# Change in volume per atom, maximum atomic spin moment and distance to the site's neighbours for a set of point defects in crystals that contain tungsten

The following table covers 12 point defects in crystals that contain tungsten. The change in volume per atom, maximum atomic spin moment and distance to the site's neighbours given there were calculated in the unnamed code with PBEsol.

```
crystal   crystal structure                      defect  change in volume (%)  max. spin moment of an atom (μB)  mean distance to neighbours (Å)
BaWO4                I4_1/a  Rb-doped, cell of 24 atoms                   1.7                              0.08                            2.836
WSi2                 I4/mmm                      25% Cr                   1.3                              1.74                            2.624
GaCuW2O8                 P2                     6.25% N                   0.1                              0.38                            1.912
Cr2WP3                P-6m2  Fe-doped, cell of 24 atoms                   0.0                              1.17                            2.291
MgWO4                  P2/c                      25% Cu                  −0.6                              0.63                            2.075
HfWN2                 P-6m2  Cr-doped, cell of 36 atoms                  −1.0                              0.63                            2.136
W                     Pm-3n  Mn-doped, cell of 32 atoms                  −1.0                              1.15                            2.767
Mg3WN4               Pmn2_1   V-doped, cell of 32 atoms                  −1.0                              0.16                            1.809
WMoSi4                 C2/m                      25% Fe                  −1.3                              1.14                            2.560
CaWO4                I4_1/a  Sc-doped, cell of 48 atoms                  −2.8                              0.16                            2.252
WSiC2                  P3m1                      25% Fe                  −2.8                              1.55                            1.938
W7Mo                  P-4m2                    14.3% Mn                  −4.0                              1.08                            2.767
```

The distance to the site's neighbours does not follow the change in volume per atom in any clear way here. At 1.7 %, the change in volume per atom of Rb-doped BaWO4 is the largest in the table. That of W7Mo with 14.3% Mn, at −4.0 %, is the smallest.